This table contains calculated values of the volume per atom and formation energy for 20 crystals that contain nitrogen. The calculations were made with SevenNet-0 in SevenNet. Unlike the other values, the mean atomic mass is obtained from the formula alone.

| crystal | volume per atom (Å³) | formation energy (eV/atom) | mean atomic mass (u) |
|---|---|---|---|
| Ti2BrNF2 (Pmmm) | 14.528 | −2.1990 | 38 |
| InAlN2 (R-3m) | 10.764 | −0.3759 | 42 |
| SiGe5N8 (Pm) | 12.318 | −0.2794 | 36 |
| ZnIn6SiN8 (P3m1) | 14.688 | −0.1016 | 56 |
| Ag3NO4 (P-43n) | 13.240 | 0.0046 | 50 |
| Ge2N2O (Cmc2_1) | 14.303 | −0.5946 | 38 |
| GaInN2 (P-4m2) | 13.836 | −0.1752 | 53 |
| K5I2N (P4/mmm) | 38.778 | −0.5759 | 58 |
| Ga2InN3 (Cmc2_1) | 12.998 | −0.3016 | 49 |
| Mg2SbN3 (Cmc2_1) | 14.002 | −0.4192 | 35 |
| ZnSiN2 (Pna2_1) | 10.590 | −0.8335 | 30 |
| Ni4N (P-43m) | 10.796 | 0.2664 | 50 |
| AlGaAsN (P3m1) | 17.169 | −0.2646 | 46 |
| Gd2TiN3 (Immm) | 13.307 | −1.5093 | 67 |
| MoN (rock salt) | 10.327 | −0.2031 | 55 |
| KAuC2N2 (R-3) | 24.304 | −0.1756 | 48 |
| HfZnN2 (P3m1) | 12.306 | −1.0036 | 68 |
| Nb2WCN2 (P3m1) | 11.122 | −0.4514 | 68 |
| ScGaN2 (P4/mmm) | 10.762 | −1.0320 | 36 |
| TaN (rock salt) | 10.808 | −0.9042 | 97 |

Ni4N has the highest formation energy of the table, 0.2664 eV/atom, and Ti2BrNF2 the lowest, −2.1990 eV/atom. For these crystals, the volume per atom shows no clear dependence on the formation energy.

No statement on whether these crystals can be made is implied by the calculations. Some of them have not been made and exist only on paper.